I ran r2SCAN calculations in VASP for 10 crystals that contain silicon and collected their Fermi velocity and density of states near the Fermi level in the table below. The geometries come from an earlier relaxation with PBEsol. I did not calculate the mean atomic mass. It is fixed by the formula of each crystal.

\begin{tabular}{lrrr}
\hline
crystal & mean Fermi velocity (×10⁵ m/s) & mean atomic mass (u) & DOS within 0.2 eV of the Fermi level (states/eV per atom) \\
\hline
SiSn (rock salt) & 13.1 & 73.40 & 0.5 \\
Si2Sn (antifluorite) & 12.1 & 58.29 & 0.5 \\
PtSi (wurtzite) & 9.8 & 111.58 & 0.3 \\
SiPbBi2 (P3m1) & 7.1 & 163.31 & 0.2 \\
CoSi2 (I4/mmm) & 6.9 & 38.37 & 0.3 \\
NiPdSiGe (P4mm) & 6.7 & 66.46 & 0.3 \\
Si3C (Fmm2) & 6.4 & 24.07 & 0.2 \\
IrSi (wurtzite) & 6.2 & 110.15 & 0.5 \\
RuSi2 (I4/mmm) & 5.5 & 52.41 & 0.5 \\
ZrHfSi2 (Pmmm) & 4.8 & 81.47 & 0.4 \\
\hline
\end{tabular}

- In this set, knowing the mean atomic mass of a crystal tells me little about its Fermi velocity.
- For PtSi I get a mean atomic mass of 111.58 u and for IrSi one of 110.15 u, so nearly the same. Their Fermi velocities, 9.8 ×10⁵ m/s and 6.2 ×10⁵ m/s, are clearly apart.
- Of all entries, SiSn comes out with the highest Fermi velocity (13.1 ×10⁵ m/s). The lowest Fermi velocity is that of ZrHfSi2, at 4.8 ×10⁵ m/s.